The table below gives the density of states near the Fermi level and surface energy of 14 films that contain tungsten, calculated with PBE in GPAW.

| crystal | crystal structure | film | DOS within 0.2 eV of the Fermi level (states/eV per atom) | surface energy (J/m²) |
|---|---|---|---|---|
| W2B(101) | I4/mcm | 9.1 Å | 0.61 | 3.349 |
| W5Mo(010) | Cmmm | 6.7 Å | 0.88 | 3.336 |
| Co3W(0001) | P6_3/mmc | 6.1 Å | 0.99 | 3.183 |
| TaWMo(010) | Cmmm | 6.8 Å | 1.11 | 3.122 |
| TaW(110) | CsCl type | 6.9 Å | 0.99 | 2.965 |
| WMo(110) | CsCl type | 4.5 Å | 0.87 | 2.885 |
| W3MoSi8(010) | Immm | 11.8 Å | 0.49 | 2.447 |
| Rh3W(0001) | P6_3/mmc | 6.6 Å | 1.44 | 2.403 |
| NbW2Si6(100) | C2/m | 11.9 Å | 0.35 | 2.396 |
| PtW(001) | Pmma | 5.0 Å | 0.79 | 2.059 |
| RuWO4(100) | Cmmm | 3.4 Å | 1.07 | 1.916 |
| VW2Si4Ge2(010) | Fmmm | 4.0 Å | 1.17 | 1.894 |
| TiAl6W(010) | C2/m | 3.8 Å | 1.10 | 1.856 |
| HfWO4(100) | I-4m2 | 4.0 Å | 0.54 | 0.792 |

The surface energy is highest for W2B(101) and lowest for HfWO4(100), with values of 3.349 J/m² and 0.792 J/m². In this table, the density of states near the Fermi level and the surface energy show no clear relation to each other. The 4 crystals that contain molybdenum have a mean surface energy of 2.947 J/m², while the others have a mean of 2.281 J/m².